We have now calculated the surface energy, band gap and electron affinity for 11 films that contain oxygen, using PBEsol in the unnamed code, and the results are collected in the table.

| crystal | crystal structure | film | surface energy (J/m²) | band gap (eV) | electron affinity (eV) |
|---|---|---|---|---|---|
| ZrGe2O6(10-10) | P-31m | 12.7 Å | 1.60 | 2.7 | 4.36 |
| ZrO2(010) | Pca2_1 | 5.1 Å | 1.60 | 3.3 | 3.92 |
| SnO2(001) | Pbcn | 10.5 Å | 1.56 | 0.6 | 6.68 |
| Li2O(311) | antifluorite | 18.0 Å | 1.55 | 2.8 | 1.45 |
| CaZnO2(11-20) | R-3m | 4.8 Å | 1.51 | 1.0 | 2.96 |
| GaInO3(001) | C2/m | 5.9 Å | 1.23 | 0.8 | 5.87 |
| TiO2(001) | I4_1/amd | 14.3 Å | 1.19 | 1.4 | 4.82 |
| MgBi2O6(100) | P4_2/mnm | 9.7 Å | 1.04 | 0.6 | 7.19 |
| Ta2O5(010) | Cmmm | 13.0 Å | 0.74 | 0.9 | 4.71 |
| BiVO4(101) | I4_1/a | 9.3 Å | 0.43 | 2.5 | 3.60 |
| CdHClO(11-20) | P6_3mc | 9.1 Å | 0.42 | 2.9 | 4.12 |

Where the electron affinity is larger, the band gap is usually smaller. Compare ZrGe2O6(10-10) with CaZnO2(11-20). The electron affinity is larger for ZrGe2O6(10-10) (4.36 eV against 2.96 eV), but the band gap of ZrGe2O6(10-10) is larger (2.7 eV against 1.0 eV). A further exception is ZrO2(010) compared with Li2O(311). Although the electron affinity of ZrO2(010) is larger (3.92 eV versus 1.45 eV), its band gap is larger (3.3 eV versus 2.8 eV). None of the other crystals reaches the electron affinity of MgBi2O6(100), which is 7.19 eV, and none goes below that of Li2O(311), which is 1.45 eV.